None of the numbers in this table were measured. They are the effective electron mass, minimum direct gap and effective hole mass of 11 crystals of three elements, computed with LAK in VASP 6.6.1. These calculations start from structures that had already been relaxed, using r2SCAN+D3(BJ) rather than the method applied here. The mean atomic mass in the table is not a result of the calculations. It follows directly from the chemical formula.

| crystal | structure | electron mass (mₑ) | minimum direct gap (eV) | hole mass (mₑ) | mean atomic mass (u) |
|---|---|---|---|---|---|
| SrPbF4 | P4/nmm | 0.6 | 4.7 | 2.7 | 62 |
| CaPbF4 | P4/nmm | 0.7 | 4.7 | 2.4 | 54 |
| SnSeS | P6_3mc | 0.4 | 1.6 | 0.9 | 77 |
| GaInS3 | Cmc2_1 | 0.3 | 2.9 | 0.8 | 56 |
| Hf2TiS6 | C2/m | 0.8 | 1.0 | 0.7 | 66 |
| Sn3Se4S2 | P3m1 | 0.4 | 1.6 | 0.7 | 82 |
| ZnSn3O4 | Pmm2 | 0.5 | 1.9 | 0.5 | 61 |
| Sn2Se3S | P2_1/m | 0.4 | 1.3 | 0.5 | 84 |
| ZrSn3Se8 | P-3m1 | 0.5 | 0.7 | 0.4 | 90 |
| GaInSe2 | R3m | 0.2 | 1.3 | 0.3 | 86 |
| Sb2Te2Se | P-1 | 0.1 | 0.3 | 0.1 | 116 |

SrPbF4 and ZnSn3O4 are a near match in mean atomic mass (62 u and 61 u) but not in minimum direct gap, which is 4.7 eV for SrPbF4 and 1.9 eV for ZnSn3O4. Crystals with a higher mean atomic mass tend to have a smaller minimum direct gap. Compare Sn3Se4S2 and Hf2TiS6: the mean atomic mass is higher for Sn3Se4S2 (82 u, against 66 u), while the minimum direct gap is larger (1.6 eV, against 1.0 eV). If we separate the 6 crystals that contain selenium from the rest, the mean minimum direct gap comes to 1.1 eV for that group and 3.0 eV for the others.